## Zinc-doped crystals: change in volume per atom and substitution energy

We compute the change in volume per atom and substitution energy of 20 zinc-doped crystals with PBE, using the unnamed plane-wave code, and collect the results in the table.

| crystal | crystal structure | defect | change in volume (%) | substitution energy (eV) |
|---|---|---|---|---|
| AlIn5As6 | Cm | Zn-doped, cell of 24 atoms | -2.436 | 0.5 |
| Pt2Si3 | P6_3/mmc | Zn-doped, cell of 30 atoms | 0.413 | 2.2 |
| SrPd2As2 | P4/mmm | Zn-doped, cell of 30 atoms | 0.827 | 0.4 |
| TiPt | Pmma | Zn-doped, cell of 32 atoms | -0.024 | 1.3 |
| Ag3Br2Cl | P-3m1 | Zn-doped, cell of 24 atoms | -0.271 | 0.3 |
| TiAl6Pt2 | I4/mmm | Zn-doped, cell of 36 atoms | -0.022 | 0.8 |
| BN | zinc blende | Zn-doped, cell of 54 atoms | 3.097 | 7.2 |
| Co9S8 | Fm-3m | Zn-doped, cell of 34 atoms | 1.804 | 1.2 |
| SrMn2O4 | I4_1/a | Zn-doped, cell of 28 atoms | 0.347 | 2.1 |
| AlGaW2B2 | Amm2 | Zn-doped, cell of 30 atoms | 0.030 | 0.4 |
| NaSc2AgTe2Se2 | P4/mmm | Zn-doped, cell of 32 atoms | -0.428 | -0.5 |
| Li2AuP | P6_3/mmc | Zn-doped, cell of 32 atoms | 0.299 | 1.8 |
| LuScPt2Bi2 | R3m | Zn-doped, cell of 24 atoms | 1.325 | 3.0 |
| Ga2HgS4 | I-4 | Zn-doped, cell of 35 atoms | -1.829 | -1.2 |
| CoNi4Si10 | Immm | Zn-doped, cell of 30 atoms | 3.119 | 3.1 |
| CdHg4TeSe4 | Imm2 | Zn-doped, cell of 30 atoms | -1.731 | -0.9 |
| Cd2Sn2AsP3 | C2 | Zn-doped, cell of 32 atoms | -1.434 | -0.2 |
| AlBP2 | P3m1 | Zn-doped, cell of 36 atoms | -1.021 | 0.6 |
| Nb6AlSiC4 | P-6m2 | Zn-doped, cell of 48 atoms | -0.016 | 0.4 |
| CuInS2 | P6_3/mmc | Zn-doped, cell of 32 atoms | 1.574 | 0.3 |

Of all entries, Zn-doped BN has the highest substitution energy, at 7.2 eV, and Zn-doped Ga2HgS4 has the lowest, at -1.2 eV. Where the change in volume per atom is larger, the substitution energy is usually higher too. One exception involves Zn-doped CuInS2 and Zn-doped TiPt. The change in volume per atom of Zn-doped CuInS2 is larger (1.574 % against -0.024 %), but its substitution energy is lower (0.3 eV against 1.3 eV). The change in volume per atom barely separates Zn-doped BN (3.097 %) from Zn-doped CoNi4Si10 (3.119 %), yet their substitution energy differs clearly, at 7.2 eV and 3.1 eV. For the 3 crystals that contain boron, the mean substitution energy is 2.7 eV, while the remaining crystals average 0.9 eV.